### Data set of crystals of space group P4/nmm that contain nitrogen with lattice parameters a

With r2SCAN in GPAW 26.7.0, the lattice parameters a were calculated for 8 crystals of space group P4/nmm that contain nitrogen. The table collects the results. Unlike the other columns, the mean atomic mass was not calculated but taken from the formula.

| crystal | mean atomic mass (u) | a (Å) |
|---|---|---|
| ScAlN2 | 24.99 | 3.0797 |
| TiAlN2 | 25.72 | 2.9236 |
| Nb2CN | 52.96 | 3.1354 |
| NbCrN | 52.97 | 3.0058 |
| NbMoN | 67.62 | 3.0867 |
| TiPbN2 | 70.77 | 3.8887 |
| ZrWN | 96.36 | 3.0080 |
| RuWN | 99.64 | 2.8191 |

Of all entries, TiPbN2 has the largest lattice parameter a (3.8887 Å) and RuWN the smallest (2.8191 Å). No clear connection between lattice parameter a and mean atomic mass can be seen in these data. For ScAlN2 the lattice parameter a is 3.0797 Å, for NbMoN it is 3.0867 Å, almost the same. The mean atomic mass differs clearly, with 24.99 u for ScAlN2 and 67.62 u for NbMoN.